**A table of volume per atom and density of states near the Fermi level for crystals of space group R-3m that contain selenium**

This table covers 11 crystals of space group R-3m that contain selenium. The volume per atom and density of states near the Fermi level shown for each were computed with PBEsol, and the runs were done in CP2K 2026.2.

```
crystal	volume per atom (Å³)	DOS within 0.2 eV of the Fermi level (states/eV per atom)
Ru3Pb2Se2	19.928	1.02
Zn4SnSe5	20.165	0.11
Rh3Pb2Se2	20.378	0.48
ZnHgSe2	20.836	0.44
Pd3Pb2Se2	21.771	0.44
ZnSnSe2	22.677	0.16
ZnPbSe2	23.528	0.06
Cd2TeSe	25.180	0.33
HgSbSe2	25.436	0.48
Sc2GeTe2Se2	28.225	0.89
GeBi2Te2Se2	28.378	0.41
```

The volume per atom spans from 19.928 Å³ for Ru3Pb2Se2 to 28.378 Å³ for GeBi2Te2Se2. We see no clear trend linking the density of states near the Fermi level to the volume per atom in this set. The mean volume per atom is 27.261 Å³ for the 3 crystals that contain tellurium and 21.840 Å³ for all others.